### Films that contain indium: ionisation energy, band gap and electron affinity

The table below gives the ionisation energy, band gap and electron affinity of 14 films that contain indium, as calculated with PBE in CP2K 2026.2. Structural relaxation preceded these calculations and was carried out with PBEsol.

| crystal | crystal structure | film | ionisation energy (eV) | band gap (eV) | electron affinity (eV) |
|---|---|---|---|---|---|
| ScInN2(100) | C2/m | 20.6 Å | 4.16 | 1.6 | 2.588 |
| In6AsP5(010) | Cm | 12.5 Å | 5.22 | 1.0 | 4.197 |
| Al3InN4(11-20) | P3m1 | 4.8 Å | 5.27 | 1.2 | 4.090 |
| In3AsP2(11-20) | P3m1 | 6.3 Å | 5.13 | 0.6 | 4.582 |
| In2O3(0001) | R-3c | 7.3 Å | 6.77 | 1.6 | 5.120 |
| ScAl2InN4(11-20) | P3m1 | 5.0 Å | 4.70 | 1.2 | 3.473 |
| InP(110) | zinc blende | 12.5 Å | 5.21 | 1.1 | 4.080 |
| LiInO2(100) | I4_1/amd | 4.3 Å | 5.55 | 1.9 | 3.662 |
| AlGaInAs3(010) | Imm2 | 8.2 Å | 4.88 | 1.0 | 3.860 |
| Al2In3SbP4(010) | Cm | 4.1 Å | 5.66 | 1.7 | 3.924 |
| GaIn2P3(100) | Imm2 | 8.1 Å | 5.33 | 1.3 | 3.991 |
| GaInO3(0001) | R-3 | 14.1 Å | 6.26 | 1.8 | 4.505 |
| Al2GaInSb4(11-20) | R3m | 11.0 Å | 4.67 | 0.5 | 4.146 |
| AlIn2N3(010) | Imm2 | 5.1 Å | 4.65 | 0.3 | 4.385 |

The band gap ranges from 0.3 eV for AlIn2N3(010) to 1.9 eV for LiInO2(100). A tendency is apparent: the ionisation energy is mostly higher in those crystals where the band gap is larger. Compare ScInN2(100) and In6AsP5(010): the band gap is larger for ScInN2(100) (1.6 eV against 1.0 eV), whereas the ionisation energy of ScInN2(100) is lower (4.16 eV against 5.22 eV). This does not follow the tendency. A further exception is found in LiInO2(100) and In2O3(0001): LiInO2(100) has the larger band gap (1.9 eV against 1.6 eV), yet its ionisation energy (5.55 eV) is lower than that of In2O3(0001) (6.77 eV). A mean band gap of 1.8 eV is found for the 3 crystals that contain oxygen, and one of 1.0 eV for all other crystals in the table.